We calculated the minimum direct gaps for 16 crystals of three elements and collected the results in the table below. The method was DD-PBE0, and the program was the unnamed code. As a first step, done beforehand, the crystal structures had been relaxed with r2SCAN. Unlike the other columns, the mean atomic mass needed no calculation. We worked it out from the formula.

| crystal | minimum direct gap (eV) | mean atomic mass (u) |
|---|---|---|
| HfRhBi (half-Heusler) | 0.454 | 163.5 |
| HfRhP (half-Heusler) | 1.227 | 104.1 |
| AlGaTe5 (I-4) | 1.871 | 105.0 |
| HfRhSb (half-Heusler) | 1.920 | 134.4 |
| BaZrN2 (P4/nmm) | 2.064 | 64.1 |
| AlCuSe2 (I-42d) | 2.099 | 62.1 |
| ScCuS2 (I-42d) | 2.288 | 43.2 |
| AlGaSe5 (I-4) | 2.348 | 70.2 |
| Ga2Se2S (Imm2) | 2.489 | 65.9 |
| AlGaS5 (I-4) | 2.916 | 36.7 |
| YCuO2 (P6_3/mmc) | 4.486 | 46.1 |
| LiAlS2 (I-42d) | 5.292 | 24.5 |
| NaAlS2 (I-42d) | 5.576 | 28.5 |
| LaNbO4 (C2/m) | 5.829 | 49.3 |
| NbAlO4 (C2/m) | 6.189 | 30.6 |
| YNbO4 (C2/m) | 6.206 | 41.0 |

Looking down the minimum direct gap column, we found the largest value for YNbO4 (6.206 eV) and the smallest for HfRhBi (0.454 eV). Next we compared the mean atomic mass with the minimum direct gap. Crystals with a higher mean atomic mass mostly had a smaller minimum direct gap, though not in every case. Not all crystals followed this. Compared with AlGaS5, LaNbO4 had a higher mean atomic mass, 49.3 u against 36.7 u, and still a larger minimum direct gap, 5.829 eV against 2.916 eV. A second case that broke the pattern involved YNbO4 and LiAlS2. For YNbO4 we obtained a mean atomic mass of 41.0 u and a minimum direct gap of 6.206 eV, and for LiAlS2 a mean atomic mass of 24.5 u and a minimum direct gap of 5.292 eV. So YNbO4 had the higher mean atomic mass, but its minimum direct gap was larger. The minimum direct gap decreased steadily along the series AlGaS5 2.916 eV, AlGaSe5 2.348 eV, AlGaTe5 1.871 eV, where one element went down its group of the periodic table.